For 7 crystals that contain tin we calculated the minimum direct gaps with PBEsol+D3 in GPAW, and the table collects the results. These calculations use structures that were relaxed with a different method, PBE. We didn't compute the mean atomic mass. It is set by the formula of each crystal.

| crystal | structure | minimum direct gap (eV) | mean atomic mass (u) |
|---|---|---|---|
| K2SnPbBr6 | P4/mmm | 0.93 | 88 |
| MgCd2SnO4 | Amm2 | 0.79 | 54 |
| ZnSnO3 | C2/m | 0.63 | 46 |
| CdSnF6 | R-3 | 3.75 | 43 |
| GeSnO4 | I4_1md | 0.69 | 43 |
| Ge3SnO8 | Cmmm | 0.77 | 39 |
| SnSiO4 | Cmmm | 1.77 | 35 |

Sorting by minimum direct gap tells you little about the mean atomic mass. The two don't follow each other in any obvious way in this set. The minimum direct gap is largest for CdSnF6 (3.75 eV) and smallest for ZnSnO3 (0.63 eV).